For 13 crystals that contain iron the table gives density of states near the Fermi level, degree of spin polarisation near the Fermi level and net spin moment per atom, each value calculated at the PBEsol level with VASP. The geometries used here come from an earlier relaxation with PBE.

```
crystal             DOS within 0.2 eV of the Fermi level (states/eV per atom)  degree of spin polarisation (%)  net moment per atom (μB)
La2MnFeO6 (Fm-3m)                                                         0.3                               98                     0.700
FeCoNi3Pt3 (P-4m2)                                                        1.2                               68                     1.036
FePdB2 (I-4m2)                                                            0.6                               68                     0.199
FeCo7 (P4/mmm)                                                            1.1                               70                     1.748
Fe3Mo3Sn2 (P-6m2)                                                         0.5                                7                     0.888
FeCoPd (I4mm)                                                             0.9                               65                     1.628
FeCoNiPt (Pmmm)                                                           0.8                               50                     1.415
MgFeSn2H6 (Amm2)                                                          0.3                               35                     0.144
La2AlFeO6 (P4/mmm)                                                        0.3                               56                     0.232
Fe3RuN (C2)                                                               0.9                               29                     1.319
Fe3Mo3GeSn (Pm)                                                           0.7                               13                     0.810
SrFe2SnO6 (P4/mmm)                                                        0.3                                1                     0.679
SrHfFe2O6 (P4/mmm)                                                        0.5                               60                     0.454
```

If you run down the column, FeCo7 has the largest net spin moment per atom at 1.748 μB, and MgFeSn2H6 has the smallest at 0.144 μB. Looking across the table, a higher density of states near the Fermi level tends to come with a larger net spin moment per atom. The tendency does not hold for every pair. FePdB2 has the higher density of states near the Fermi level (0.6 states/eV per atom against 0.3 states/eV per atom for La2MnFeO6), yet its net spin moment per atom of 0.199 μB is smaller than that of La2MnFeO6, at 0.700 μB. The 4 crystals that contain cobalt have a mean net spin moment per atom of 1.457 μB, while the others average 0.603 μB.